The maximum shift of a host atom and outward shift of the neighbours of 7 point defects in crystals that contain lead were calculated with PBEsol in GPAW and are tabulated below.

| crystal | crystal structure | defect | max. shift of a host atom (Å) | mean outward shift of neighbours (Å) |
|---|---|---|---|---|
| Pb2TeS | P4/mmm | S vacancy, cell of 31 atoms | 0.20 | 0.185 |
| SnPb3Te4 | Pm-3m | Pb-on-Sn antisite, cell of 32 atoms | 0.04 | 0.038 |
| SnPbSeS | R3m | Pb-on-S antisite, cell of 28 atoms | 0.14 | 0.120 |
| CdSnPbTe3 | P3m1 | Sn-on-Te antisite (next to 3 Pb and 3 Sn), cell of 24 atoms | 0.10 | −0.091 |
| PbS | rock salt | Pb vacancy, cell of 31 atoms | 0.07 | 0.054 |
| SnPb2Se3 | P2/m | Se vacancy (site 2 of 4), cell of 23 atoms | 0.24 | −0.099 |
| Pb4TeSeS2 | C2/m | S-on-Se antisite, cell of 32 atoms | 0.07 | −0.059 |

The table shows no clear relation between outward shift of the neighbours and maximum shift of a host atom. The largest maximum shift of a host atom, 0.24 Å, belongs to the Se vacancy in SnPb2Se3, the smallest, 0.04 Å, to the Pb-on-Sn antisite in SnPb3Te4.